# Density of states near the Fermi level and work function across films that contain aluminium

The table lists the density of states near the Fermi level and work function of 9 films that contain aluminium, all calculated with rev-vdW-DF2 in VASP 6.6.1. The structures we use had previously been relaxed with a different method, PBE.

```
crystal          crystal structure                    film  DOS within 0.2 eV of the Fermi level (states/eV per atom)  work function (eV)
TaAl3(100)                  I4/mmm                   7.7 Å                                                      0.538               4.554
AlNi3Si2(001)                    –  8 Å, Al at the surface                                                      0.414               4.197
Al2CoRu(110)               Heusler                  10.4 Å                                                      0.713               4.938
Al2Ga(001)                    Immm                  17.4 Å                                                      0.465               4.350
Al2InNi3(11-20)                  –  8 Å, In at the surface                                                      0.706               4.435
AlNi(11-20)                      –  8 Å, Al at the surface                                                      0.587               4.500
Al2Ni3Sn(11-20)                  –  8 Å, Sn at the surface                                                      0.699               4.657
Al2GaNi3(11-20)                  –  8 Å, Ga at the surface                                                      0.607               4.667
Al3Ga(010)                    C2/m                  14.6 Å                                                      0.403               4.311
```

- Of all entries, Al2CoRu(110) shows the highest density of states near the Fermi level (0.713 states/eV per atom), while Al3Ga(010) shows the lowest (0.403 states/eV per atom).
- A higher density of states near the Fermi level usually goes with a larger work function, although the trend is not strict.
- One exception involves Al2InNi3(11-20) and TaAl3(100). Although Al2InNi3(11-20) has the higher density of states near the Fermi level, with 0.706 states/eV per atom against 0.538 states/eV per atom, its work function of 4.435 eV is smaller than that of TaAl3(100), 4.554 eV.
- Of the crystals in the table, 3 contain gallium. Their mean density of states near the Fermi level is 0.492 states/eV per atom, against 0.609 states/eV per atom for the remainder.